**A table of linear thermal expansion coefficient at 300 K and bulk modulus for crystals that contain lithium**

The values in the following table, the linear thermal expansion coefficient at 300 K and bulk modulus of 13 crystals that contain lithium, were obtained from LDA calculations in VASP.

| crystal | linear thermal expansion at 300 K (×10⁻⁶/K) | bulk modulus (GPa) |
|---|---|---|
| LiMgN (half-Heusler) | 12.06 | 113.25 |
| LiGa2Ir (Heusler) | 12.22 | 150.21 |
| LiPd2Sn (Heusler) | 12.92 | 138.53 |
| LiGa2Rh (Heusler) | 13.84 | 134.07 |
| LiPd2Ge (Heusler) | 14.38 | 155.55 |
| Li2AlPd (F-43m) | 16.00 | 81.17 |
| Li2O (antifluorite) | 17.16 | 93.83 |
| LiAlAg2 (Heusler) | 17.90 | 96.34 |
| Li2MgIn (Heusler) | 30.04 | 36.73 |
| Li3Sb (Fm-3m) | 30.69 | 36.77 |
| Li2MgPb (Heusler) | 30.87 | 35.35 |
| LiCl (rock salt) | 35.84 | 41.03 |
| LiI (rock salt) | 41.61 | 25.91 |

On the whole, the linear thermal expansion coefficient at 300 K is smaller where the bulk modulus is higher, although the rule is not strict. LiPd2Ge and LiMgN provide a counterexample. The bulk modulus of LiPd2Ge is higher (155.55 GPa against 113.25 GPa), but the linear thermal expansion coefficient at 300 K of LiPd2Ge is larger (14.38 ×10⁻⁶/K against 12.06 ×10⁻⁶/K). The bulk modulus ranges from 25.91 GPa for LiI up to 155.55 GPa for LiPd2Ge.